## Point defects in crystals that contain gallium, calculated distance to the site's neighbours and change in volume per atom

For 16 point defects in crystals that contain gallium, we calculated the distance to the site's neighbours and change in volume per atom with MACE-MPA-0+D3(BJ), using MACE 0.3.16. The results are collected in the table below.

| crystal | crystal structure | defect | mean distance to neighbours (Å) | change in volume (%) |
|---|---|---|---|---|
| Al5Ga3N8 | P3m1 | 11.1% Pb | 2.196 | 2.1 |
| AlGa2N3 | P3m1 | 16.7% C | 1.984 | 2.0 |
| GaIn3As4 | R3m | Sn-doped, cell of 32 atoms | 2.662 | 1.2 |
| Al3Ga2P5 | Cm | 11.1% Zn | 2.362 | 0.3 |
| Ga2SeS | P-6m2 | 25% P | 2.329 | 0.2 |
| Ga3AsP2 | Cmc2_1 | 8.33% Zn | 2.395 | 0.2 |
| Al3Ga2Sb5 | R3m | Ge-doped, cell of 30 atoms | 2.684 | 0.1 |
| GaInTeSe | Cm | Bi-doped, cell of 32 atoms | 2.824 | −0.2 |
| GaP | R-3m | Ge-doped, cell of 52 atoms | 2.393 | −0.3 |
| Ga4SbAs3 | P-43m | 8.33% S | 2.487 | −0.4 |
| Ga3In2As4P | R3m | Fe-doped, cell of 30 atoms | 2.392 | −0.9 |
| YGaO3 | Pnma | Al-doped, cell of 40 atoms | 1.937 | −0.9 |
| GaHgSbTe | R3m | 12.5% Se | 2.669 | −1.1 |
| Ga2Tl2TeSe3 | P3m1 | 25% Mg | 2.737 | −1.3 |
| Ga2CdSe4 | I-4 | Al-doped, cell of 35 atoms | 2.431 | −1.7 |
| GaN | wurtzite | 25% Si | 1.848 | −4.0 |

In this table, the change in volume per atom and the distance to the site's neighbours show no clear relation.